The band gaps of 9 crystals that contain iodine have been calculated with GLLB-SC, using GPAW 26.7.0. The results are collected in the following table. Relaxation of the crystal structures was carried out earlier with PBEsol. The mean atomic mass is included for reference and follows from the formula rather than from the calculations.

| crystal | band gap (eV) | mean atomic mass (u) |
|---|---|---|
| CsPbI3 (I4/mcm) | 2.401 | 144 |
| CsI (rock salt) | 7.580 | 130 |
| AgI (rock salt) | 0.929 | 117 |
| KI (rock salt) | 7.347 | 83 |
| Sr2IN (R-3m) | 4.146 | 79 |
| Ca2AsI (R-3m) | 2.921 | 70 |
| Ca3CdI2N2 (Cmm2) | 2.211 | 64 |
| Ca2IN (R-3m) | 4.369 | 55 |
| SnH5CI3N2 (Amm2) | 0.993 | 45 |

The largest band gap in the table is found for CsI (7.580 eV), the smallest for AgI (0.929 eV). No consistent trend of the mean atomic mass with the band gap could be identified in the table.